**Density of states near the Fermi level, distance to the site's neighbours and change in volume per atom of point defects in crystals that contain yttrium**

Listed below are 11 point defects in crystals that contain yttrium together with their density of states near the Fermi level, distance to the site's neighbours and change in volume per atom. The values come from PBE calculations performed in VASP 6.6.1.

```
crystal  crystal structure                                                             defect  DOS within 0.4 eV of the Fermi level (states/eV per atom)  mean distance to neighbours (Å)  change in volume (%)
Y2BiO2              I4/mmm                                                              25% S                                                       0.17                            2.504                10.338
Y3Pd4                  R-3                                                           12.5% Au                                                       0.57                            3.013                 1.107
YTaC2                 R-3m                                          B-doped, cell of 28 atoms                                                       0.21                            2.423                 0.784
YNi2B2C             I4/mmm                                                             10% Mn                                                       0.30                            2.038                 0.187
NaYBi               I4/mmm                                                             10% Mg                                                       0.57                            3.304                 0.023
YB2                 P6/mmm  C-doped, −1% biaxial strain in the (0001) plane, cell of 24 atoms                                                       0.32                            1.856                −0.161
YZn5                P6/mmm                                                             25% Lu                                                       0.33                            3.267                −0.624
YSe              rock salt                                          S-doped, cell of 32 atoms                                                       0.52                            2.740                −0.657
YFe2           cubic Laves                                         Lu-doped, cell of 24 atoms                                                       0.97                            3.021                −0.697
YNb6Sn6             P6/mmm                                                           16.7% Al                                                       0.51                            2.888                −1.245
YC2                   Immm  Hf-doped, +1% biaxial strain in the (100) plane, cell of 24 atoms                                                       0.27                            2.530                −1.817
```

The densities of states near the Fermi level and distances to the site's neighbours broadly follow each other: where the density of states near the Fermi level is higher, the distance to the site's neighbours is mostly larger too. The trend does not hold for C-doped YB2 and Y2BiO2 with 25% S. Although the density of states near the Fermi level of C-doped YB2 is higher (0.32 states/eV per atom compared with 0.17 states/eV per atom), its distance to the site's neighbours of 1.856 Å is smaller than the 2.504 Å of Y2BiO2 with 25% S. A mean density of states near the Fermi level of 0.26 states/eV per atom is found for the 3 crystals that contain carbon, against 0.49 states/eV per atom for all other entries.